For 7 crystals that contain nitrogen, the table gives the estimated Vickers hardness and elastic constant C12, as calculated with SevenNet-l3i5 in SevenNet.

| crystal | structure | estimated Vickers hardness (GPa) | C12 (GPa) |
|---|---|---|---|
| GaInAsN | P3m1 | 3.7 | 55.1 |
| Ga4P3N | P-43m | 4.8 | 72.2 |
| InN | wurtzite | 7.6 | 99.0 |
| GaIn3N4 | P3m1 | 8.4 | 101.2 |
| InN | zinc blende | 7.0 | 108.7 |
| GeSn2N4 | I-42d | 9.6 | 130.5 |
| Si3Ge3N8 | R3 | 17.9 | 133.0 |

Crystals with a higher estimated Vickers hardness mostly have a higher elastic constant C12 as well. InN (wurtzite) and InN (zinc blende) go against this. InN (wurtzite) has the higher estimated Vickers hardness (7.6 GPa against 7.0 GPa), yet its elastic constant C12 is lower: 99.0 GPa against 108.7 GPa.